**Computed formation energy and lattice parameter a for crystals of space group P-6m2 that contain nitrogen**

Using SCAN in VASP, formation energy and lattice parameter a were calculated for 12 crystals of space group P-6m2 that contain nitrogen, and the table gives the results.

\begin{tabular}{lrr}
\hline
crystal & formation energy (eV/atom) & a (Å) \\
\hline
TaWN2 & -0.6621 & 2.887 \\
V2W3N5 & -0.6690 & 2.819 \\
ZrHfN2 & -1.9526 & 3.151 \\
HfMoN2 & -0.9953 & 2.966 \\
HfTiN2 & -1.8748 & 3.034 \\
ScV2N2Cl & -1.2189 & 3.050 \\
TaNbN2 & -1.3299 & 2.937 \\
W3Mo2N5 & -0.2280 & 2.847 \\
ScV2IN2 & -0.8210 & 3.156 \\
TaRuN2 & -0.1225 & 2.925 \\
Zr2W3N5 & -0.8229 & 2.931 \\
TaMoN2 & -0.7998 & 2.897 \\
\hline
\end{tabular}

A tendency is clear: where the formation energy is higher, the lattice parameter a is mostly smaller. ScV2IN2 runs against this: its formation energy is higher than that of TaNbN2 (-0.8210 eV/atom against -1.3299 eV/atom), yet its lattice parameter a, 3.156 Å, is larger than the 2.937 Å of TaNbN2. At the top of the range, ScV2IN2 reaches a lattice parameter a of 3.156 Å. At the bottom stands V2W3N5 with 2.819 Å.